Crystals of space group Pmm2 and their maximum zone-centre phonon frequency without LO shift and density

We calculated the maximum zone-centre phonon frequency without LO shift and density of 12 crystals of space group Pmm2. The method was PET-OMAD-S. The calculations ran in UPET. The mean atomic mass was not calculated. It is taken from the formula.

| crystal | mean atomic mass (u) | max. phonon at Γ, no LO shift (cm⁻¹) | density (g/cm³) |
|---|---|---|---|
| NbRuN2 | 55 | 588.14 | 8.6 |
| AlIn3SbAs3 | 90 | 321.11 | 5.3 |
| ZnHgTeSe | 118 | 185.59 | 7.0 |
| HfTa2MoC4 | 86 | 694.91 | 12.9 |
| AlInAsP | 62 | 397.00 | 4.3 |
| Pt3Ru5 | 136 | 226.00 | 16.2 |
| Na2Mg2CS | 23 | 620.09 | 1.9 |
| ScAl2InSb4 | 88 | 303.59 | 4.6 |
| In3Ag3Sn2 | 113 | 149.94 | 8.4 |
| ZrTi2VSi4 | 44 | 418.48 | 4.9 |
| InB3Sb4 | 79 | 603.39 | 6.2 |
| HfNb3Si4 | 71 | 422.17 | 7.3 |

HfTa2MoC4 has the highest maximum zone-centre phonon frequency without LO shift, with 694.91 cm⁻¹. In3Ag3Sn2 has the lowest, with 149.94 cm⁻¹. Crystals with a higher maximum zone-centre phonon frequency without LO shift mostly have a lower mean atomic mass. Compare HfTa2MoC4 with ZrTi2VSi4. HfTa2MoC4 has a maximum zone-centre phonon frequency without LO shift of 694.91 cm⁻¹, ZrTi2VSi4 one of 418.48 cm⁻¹. Still, HfTa2MoC4 has a higher mean atomic mass, with 86 u against 44 u.